## Computed longitudinal speed of sound and shear modulus, crystals that contain selenium

This data set lists the longitudinal speed of sound and shear modulus of 6 crystals that contain selenium. All values were calculated with CHGNet 0.3.0+D3(BJ) in the chgnet package.

```
crystal,longitudinal speed of sound (km/s),shear modulus (GPa)
HfSe2 (Pa-3),4.6,26
Hg2SeS (R3m),2.9,9
Zn2SeS (R3m),4.7,15
Mg2SeS (R3m),4.3,5
ZnCdSeS (P3m1),4.0,14
MgZnSeS (P3m1),4.4,10
```

Sorting the table by longitudinal speed of sound shows that the shear modulus is mostly higher where the longitudinal speed of sound is higher, though not in every case. The trend does not hold for Zn2SeS and HfSe2. Although Zn2SeS has the higher longitudinal speed of sound of the two (4.7 km/s versus 4.6 km/s), its shear modulus of 15 GPa is lower than that of HfSe2 (26 GPa). Zn2SeS has the highest longitudinal speed of sound of all entries, at 4.7 km/s. At the other end is Hg2SeS, with 2.9 km/s.